# Calculated shear modulus, formation energy and bulk modulus of crystals that contain lead

Below are 6 crystals that contain lead with their shear modulus, formation energy and bulk modulus, each calculated in SIESTA 5.4.2 using revPBE.

| crystal | structure | shear modulus (GPa) | formation energy (eV/atom) | bulk modulus (GPa) |
|---|---|---|---|---|
| Ba2TiPbO6 | P4/mmm | 78.20 | -2.3704 | 111 |
| CaPbO2 | Pmma | 30.18 | -1.8657 | 68 |
| SiPbO3 | cubic perovskite | 111.48 | -1.6046 | 181 |
| Pb2SeS | P3m1 | 18.77 | -0.5866 | 29 |
| CdPbSe2 | R-3m | 21.40 | -0.5601 | 49 |
| CdPbTe2 | R-3m | 17.67 | -0.3624 | 39 |

The formation energy is highest for CdPbTe2, at -0.3624 eV/atom, and lowest for Ba2TiPbO6, at -2.3704 eV/atom. Across the table, formation energies and shear moduli mostly move in opposite directions. Compare SiPbO3 with Ba2TiPbO6: the formation energy of SiPbO3 is higher at -1.6046 eV/atom (against -2.3704 eV/atom), but its shear modulus of 111.48 GPa is higher than the 78.20 GPa of Ba2TiPbO6. Splitting the table gives a mean formation energy of -1.9469 eV/atom for the 3 crystals that contain oxygen and -0.5030 eV/atom for the rest.